Films that contain silicon: surface energy, mean nearest-neighbour distance and work function

The table below covers 12 films that contain silicon. The surface energy, mean nearest-neighbour distance and work function in it were calculated with WC, using SIESTA 5.4.2.

```
crystal         crystal structure    film  surface energy (J/m²)  mean nearest-neighbour distance (Å)  work function (eV)
SrSi2(001)                 P4_332   6.5 Å                    1.0                                2.629               3.175
TiSi(100)                    Cmmm   5.5 Å                    1.9                                2.644               3.745
TiPdSi2(010)               P2_1/m   7.0 Å                    1.6                                2.427               4.401
W3Mo2Si10(010)               Fmmm   7.8 Å                    2.7                                2.552               4.447
Co2SiGe(100)                 P2_1   8.9 Å                    1.8                                2.322               4.462
PdSi(001)                    Pnma  15.4 Å                    1.9                                2.435               4.606
CoNiSi2(010)               Pmn2_1  10.3 Å                    3.0                                2.273               4.828
NiPtSi2(100)               Pmn2_1  10.6 Å                    2.0                                2.318               4.834
PdPtSiGe(100)              Pmn2_1   3.6 Å                    1.3                                2.438               4.837
Si3C(11-20)                   R3m   4.9 Å                    1.2                                1.998               4.954
Pt2Si(010)                   Pnma   5.5 Å                    1.9                                2.390               4.970
NiSi2P3(100)                 Imm2   3.5 Å                    0.9                                2.238               5.110
```

There's a tendency here in the other direction. Where the work function is larger, the mean nearest-neighbour distance is usually smaller. Not every crystal fits, though. PdPtSiGe(100) has a work function of 4.837 eV against 4.462 eV for Co2SiGe(100), but its mean nearest-neighbour distance, at 2.438 Å, is larger than the 2.322 Å of Co2SiGe(100). For work function, the two ends are NiSi2P3(100) at 5.110 eV and SrSi2(001) at 3.175 eV.